All 16 films with (11-20) faces in the table were calculated in VASP with LDA, and the band gap, electron affinity and ionisation energy given are the resulting values. The crystal structures were relaxed beforehand with PBE.

| crystal | crystal structure | film | band gap (eV) | electron affinity (eV) | ionisation energy (eV) |
|---|---|---|---|---|---|
| ScAlO3(11-20) | R3c | 7.6 Å | 3.6 | 3.334 | 6.955 |
| BeSe(11-20) | wurtzite | 7.3 Å | 3.1 | 3.313 | 6.407 |
| MgBe3O4(11-20) | P3m1 | 7.2 Å | 3.9 | 2.380 | 6.319 |
| NaAgBrCl(11-20) | R3m | 8.3 Å | 2.2 | 3.738 | 5.983 |
| HgCdSe2(11-20) | P3m1 | 4.4 Å | 1.6 | 4.316 | 5.946 |
| GaAlN2(11-20) | P3m1 | 4.8 Å | 1.5 | 4.303 | 5.763 |
| AlN(11-20) | wurtzite | 4.7 Å | 2.0 | 3.669 | 5.665 |
| TiSi3C4(11-20) | P3m1 | 6.3 Å | 1.0 | 4.143 | 5.183 |
| Pb2SeS(11-20) | R-3m | 8.6 Å | 1.2 | 3.783 | 4.937 |
| LiBC(11-20) | P6_3/mmc | 8.2 Å | 1.2 | 3.685 | 4.843 |
| SiPb(11-20) | wurtzite | 8.8 Å | 0.3 | 4.491 | 4.775 |
| SiGe(11-20) | P3m1 | 7.9 Å, H-capped | 1.1 | 3.573 | 4.721 |
| SiGe2Sn(11-20) | R3m | 8.4 Å, H-capped | 0.8 | 3.857 | 4.699 |
| CaMg2Bi2(11-20) | – | 10 Å, Bi at the surface | 0.6 | 3.769 | 4.372 |
| Pb2PF(11-20) | R-3m | 8.3 Å | 0.3 | 3.970 | 4.286 |
| SrMg2N2(11-20) | P-3m1 | 7.3 Å | 0.7 | 2.984 | 3.644 |

Of the crystals in the table, 3 contain lead. Their mean band gap is 0.6 eV, while that of the others is 1.8 eV. On the whole, crystals with a larger band gap also have a higher ionisation energy, though the trend is not strict. Comparing SrMg2N2(11-20) and SiPb(11-20) shows an exception. The band gap is larger for SrMg2N2(11-20) (0.7 eV) than for SiPb(11-20) (0.3 eV). The ionisation energy, however, is lower for SrMg2N2(11-20) (3.644 eV) than for SiPb(11-20) (4.775 eV). LiBC(11-20) and TiSi3C4(11-20) go against the tendency as well. With 1.2 eV, LiBC(11-20) has the larger band gap (the figure for TiSi3C4(11-20) is 1.0 eV), but at 4.843 eV its ionisation energy is lower than that of TiSi3C4(11-20), 5.183 eV.